Calculated values, PBEsol in VASP 6.6.1: shear modulus and mean nearest-neighbour distance for 12 crystals that contain sulfur, one row per crystal.

| crystal | shear modulus (GPa) | mean nearest-neighbour distance (Å) |
|---|---|---|
| Sn2SeS (R-3m) | 32.55 | 2.90 |
| CsKS3 (Cmc2_1) | 8.95 | 2.56 |
| LiNbAg2S4 (P-42m) | 10.77 | 2.38 |
| Pt4Te3S (I-42m) | 16.50 | 2.47 |
| HgPbS2 (P4/mmm) | 25.11 | 2.83 |
| Pb3SeS2 (I4/mmm) | 31.89 | 2.95 |
| MgCd3Se2S2 (R3m) | 16.28 | 2.55 |
| Sn2Pb2TeSe2S (P4/mmm) | 27.22 | 2.96 |
| Ba2TeS5 (Cmm2) | 28.54 | 2.51 |
| Li2LuBiS4 (C2/m) | 30.09 | 2.67 |
| Al2Cu2S3O (Pm) | 36.52 | 2.09 |
| Zn3BeS4 (P3m1) | 37.64 | 2.24 |

The shear modulus runs from 8.95 GPa for CsKS3 up to 37.64 GPa for Zn3BeS4. Sorting by the shear modulus does not bring the mean nearest-neighbour distance into any recognisable order.